**Crystals that contain barium: computed mean nearest-neighbour distance, effective electron mass, minimum direct gap and formation energy**

The table lists 7 crystals that contain barium. For each, the mean nearest-neighbour distance, effective electron mass, minimum direct gap and formation energy come from r2SCAN+D3(BJ)-ATM calculations run in the unnamed plane-wave code.

```
crystal     structure  mean nearest-neighbour distance (Å)  electron mass (mₑ)  minimum direct gap (eV)  formation energy (eV/atom)
Ba2TaAlO6       Fm-3m                                 2.14               0.920                      4.1                       −3.34
BaZrAl2O6         R32                                 1.99               1.590                      3.5                       −3.20
BaHfAl2O6         R32                                 1.99               0.608                      3.8                       −3.18
Ba3Ti2SnO9       Cmmm                                 2.15               2.148                      2.8                       −3.14
BaTiAl2O6         R32                                 1.92               1.083                      2.0                       −2.98
Ba2AlSbO6      P4/mmm                                 2.12               0.300                      1.6                       −2.70
Ba2CuO2F         R-3m                                 2.23               1.132                      2.5                       −2.59
```

Of the crystals in the table, Ba2CuO2F has the highest formation energy, −2.59 eV/atom, and Ba2TaAlO6 the lowest formation energy, −3.34 eV/atom. As a tendency, a larger minimum direct gap goes with a lower formation energy.

BaHfAl2O6 and BaZrAl2O6 go against this. The minimum direct gap of BaHfAl2O6 is larger (3.8 eV against 3.5 eV), but its formation energy is higher (−3.18 eV/atom against −3.20 eV/atom). Along BaTiAl2O6 −2.98 eV/atom, BaZrAl2O6 −3.20 eV/atom, BaHfAl2O6 −3.18 eV/atom, where only one element moves down a group, the formation energy does not change in one direction.

The calculations do not establish that all of these crystals can be made. A few of them exist only on paper.